We calculated maximum gap near the Fermi level and defect formation energy for 9 tellurium vacancies with PBEsol. VASP 6.6.1 was used for all runs. The results are listed below.

| crystal | crystal structure | defect | max. gap near the Fermi level (eV) | defect formation energy (eV) |
|---|---|---|---|---|
| Zn3Te2Se | I-4m2 | Te vacancy, cell of 29 atoms | 1.286 | 2.9 |
| Zn2TeSe | R3m | Te vacancy, cell of 27 atoms | 1.113 | 2.5 |
| Zn2TeS | R3m | Te vacancy, cell of 27 atoms | 0.932 | 1.9 |
| MoTe2 | – | Te vacancy, sheet, cell of 35 atoms | 0.875 | 2.1 |
| BaLi3GaTe4 | P-43m | Te vacancy, cell of 35 atoms | 0.840 | 0.9 |
| ScGeBiTe4 | – | Te vacancy (next to 3 Ge and 3 Sc), sheet, cell of 27 atoms | 0.671 | 2.5 |
| Sc4Te3Se3 | C2 | Te vacancy (site 1 of 2), cell of 29 atoms | 0.626 | 1.8 |
| In7Te10 | R32 | Te vacancy (site 5 of 5), cell of 33 atoms | 0.619 | 1.3 |
| Zn2CdHg2Te5 | Imm2 | Te vacancy (next to 4 Zn), cell of 29 atoms | 0.606 | 3.1 |

Of all crystals listed, the Te vacancy in Zn3Te2Se has the largest maximum gap near the Fermi level (1.286 eV) and the Te vacancy in Zn2CdHg2Te5 the smallest (0.606 eV). Knowing the defect formation energy of a crystal here says little about its maximum gap near the Fermi level. Of the crystals listed, 4 contain zinc. Their mean maximum gap near the Fermi level is 0.984 eV, against 0.726 eV for the others.

Defect energies are given for neutral defects. Atoms are exchanged with the pure elements.